## Calculated volume per atom and minimum optical phonon frequency of crystals that contain strontium

We consider 10 crystals that contain strontium. Their volume per atom and minimum optical phonon frequency were calculated at the PET-OMat-S level with UPET and are listed in the table.

```
crystal	structure	volume per atom (Å³)	min. optical phonon at Γ (cm⁻¹)
SrHfH6	R-3m	8.49	-544.91
Sr2VMnO6	P4/mmm	12.03	-292.45
Sr3Zr3In2N2	P-4m2	22.96	-157.89
SrCaHfAlO6	F-43m	12.38	-125.51
Sr2PdO3	Immm	15.52	-125.31
SrPtS2O	Cmcm	20.11	-120.19
SrHfSb2S2	P4mm	24.73	-103.19
Sr3CdFe2O6	C2/m	14.90	-56.49
Sr4GeBr4	P-43m	41.94	46.40
SrAg2BiP	I4mm	24.76	59.05
```

Of all entries, Sr4GeBr4 shows the largest volume per atom and SrHfH6 the smallest, at 41.94 Å³ and 8.49 Å³ respectively. Crystals with a higher minimum optical phonon frequency tend to have a larger volume per atom as well, although the trend is not strict. Compared with Sr3Zr3In2N2, Sr3CdFe2O6 has a higher minimum optical phonon frequency (−56.49 cm⁻¹ versus −157.89 cm⁻¹) but a volume per atom that is smaller (14.90 Å³ versus 22.96 Å³), contrary to the general tendency. The 5 crystals that contain oxygen have a mean volume per atom of 14.99 Å³, the others one of 24.58 Å³.

Where a phonon frequency in the table is negative, it should be read as an imaginary frequency. This means that the structure is not stable in the form considered. It should be kept in mind that these calculations do not establish whether every crystal listed can be made. Some exist only on paper.